Results for crystals that contain cadmium: density of states near the Fermi level and formation energy

For 8 crystals that contain cadmium, we calculated the density of states near the Fermi level and formation energy with rev-vdW-DF2, using VASP 6.6.1. The results are collected in the following table. The mean atomic mass in the table is not a calculated result. It follows directly from the formula.

| crystal | mean atomic mass (u) | DOS within 0.2 eV of the Fermi level (states/eV per atom) | formation energy (eV/atom) |
|---|---|---|---|
| CdPbSe2 (Cm) | 119 | 0.10 | -0.400 |
| CdSiGe2Te5 (P3m1) | 103 | 0.60 | -0.039 |
| Cd2Si2As3Br3 (Cm) | 75 | 0.17 | -0.305 |
| CdSnS2 (P4/nmm) | 74 | 0.21 | -0.363 |
| MgCdSe2 (P4mm) | 74 | 0.15 | -0.473 |
| Ba2CdOsO6 (Fm-3m) | 67 | 0.51 | -2.037 |
| CdPtGe2O4 (Cm) | 65 | 0.24 | -0.899 |
| CdGe2SnO5 (P3m1) | 51 | 0.09 | -1.089 |

Crystals with a higher formation energy mostly have a higher mean atomic mass as well. Cd2Si2As3Br3 and CdPbSe2 go against this tendency. With a formation energy of -0.305 eV/atom, Cd2Si2As3Br3 is above CdPbSe2 (-0.400 eV/atom), while the mean atomic mass of Cd2Si2As3Br3, 75 u, is lower than that of CdPbSe2, 119 u. The mean formation energy is -1.342 eV/atom for the 3 crystals that contain oxygen and -0.316 eV/atom for all others.